Listed below are 14 crystals that contain mercury together with their density of states near the Fermi level, formation energy and maximum atomic spin moment. These values were obtained from PBEsol calculations in GPAW. It should be kept in mind that the mean atomic mass follows from the composition and was not calculated.

```json
[
  {"crystal": "Ni6AuHg", "structure": "P-6m2", "DOS within 0.2 eV of the Fermi level (states/eV per atom)": 1.395, "mean atomic mass (u)": 93.7, "formation energy (eV/atom)": 0.128, "max. spin moment of an atom (μB)": 0.44},
  {"crystal": "HgOs4Pb", "structure": "P-6m2", "DOS within 0.2 eV of the Fermi level (states/eV per atom)": 1.244, "mean atomic mass (u)": 194.8, "formation energy (eV/atom)": 1.278, "max. spin moment of an atom (μB)": 0.56},
  {"crystal": "HgRu4Pb", "structure": "P-6m2", "DOS within 0.2 eV of the Fermi level (states/eV per atom)": 1.244, "mean atomic mass (u)": 135.3, "formation energy (eV/atom)": 0.710, "max. spin moment of an atom (μB)": 0.86},
  {"crystal": "CeIn3Hg2Rh", "structure": "P-4m2", "DOS within 0.2 eV of the Fermi level (states/eV per atom)": 1.229, "mean atomic mass (u)": 141.2, "formation energy (eV/atom)": -0.363, "max. spin moment of an atom (μB)": 0.51},
  {"crystal": "Co3NiCu3Hg", "structure": "P-6m2", "DOS within 0.2 eV of the Fermi level (states/eV per atom)": 0.868, "mean atomic mass (u)": 78.3, "formation energy (eV/atom)": 0.229, "max. spin moment of an atom (μB)": 1.55},
  {"crystal": "FeNiHgPb", "structure": "P4mm", "DOS within 0.2 eV of the Fermi level (states/eV per atom)": 0.830, "mean atomic mass (u)": 130.6, "formation energy (eV/atom)": 0.389, "max. spin moment of an atom (μB)": 2.56},
  {"crystal": "Rb2HgMoF6", "structure": "Fm-3m", "DOS within 0.2 eV of the Fermi level (states/eV per atom)": 0.763, "mean atomic mass (u)": 58.1, "formation energy (eV/atom)": -2.265, "max. spin moment of an atom (μB)": 1.64},
  {"crystal": "MnHg2Pb2", "structure": "Fmmm", "DOS within 0.2 eV of the Fermi level (states/eV per atom)": 0.616, "mean atomic mass (u)": 174.1, "formation energy (eV/atom)": 0.219, "max. spin moment of an atom (μB)": 2.83},
  {"crystal": "MnGa2Hg2", "structure": "Fmmm", "DOS within 0.2 eV of the Fermi level (states/eV per atom)": 0.524, "mean atomic mass (u)": 119.1, "formation energy (eV/atom)": 0.022, "max. spin moment of an atom (μB)": 1.31},
  {"crystal": "NiHgF3", "structure": "cubic perovskite", "DOS within 0.2 eV of the Fermi level (states/eV per atom)": 0.500, "mean atomic mass (u)": 63.3, "formation energy (eV/atom)": -1.211, "max. spin moment of an atom (μB)": 1.72},
  {"crystal": "MnHg2Ge2", "structure": "Fmmm", "DOS within 0.2 eV of the Fermi level (states/eV per atom)": 0.390, "mean atomic mass (u)": 120.3, "formation energy (eV/atom)": 0.056, "max. spin moment of an atom (μB)": 0.78},
  {"crystal": "CrHg2Ge2", "structure": "Imm2", "DOS within 0.2 eV of the Fermi level (states/eV per atom)": 0.357, "mean atomic mass (u)": 119.7, "formation energy (eV/atom)": 0.367, "max. spin moment of an atom (μB)": 3.38},
  {"crystal": "Ba2MnHgO4", "structure": "P4/mmm", "DOS within 0.2 eV of the Fermi level (states/eV per atom)": 0.195, "mean atomic mass (u)": 74.3, "formation energy (eV/atom)": -1.993, "max. spin moment of an atom (μB)": 2.59},
  {"crystal": "MnHgSeS", "structure": "P3m1", "DOS within 0.2 eV of the Fermi level (states/eV per atom)": 0.076, "mean atomic mass (u)": 91.6, "formation energy (eV/atom)": -0.221, "max. spin moment of an atom (μB)": 4.16}
]
```

At 4.16 μB, the maximum atomic spin moment of MnHgSeS is the largest in this set. That of Ni6AuHg, at 0.44 μB, is the smallest. In general, crystals with a larger maximum atomic spin moment have a lower density of states near the Fermi level, although the relation is not strict. The tendency is not followed by FeNiHgPb and MnHg2Ge2. Here FeNiHgPb has the larger maximum atomic spin moment, 2.56 μB compared with 0.78 μB, while its density of states near the Fermi level of 0.830 states/eV per atom is higher than the value of 0.390 states/eV per atom for MnHg2Ge2. FeNiHgPb and Ba2MnHgO4 have almost equal maximum atomic spin moments, 2.56 μB and 2.59 μB. Their densities of states near the Fermi level, however, are clearly different: 0.830 states/eV per atom and 0.195 states/eV per atom.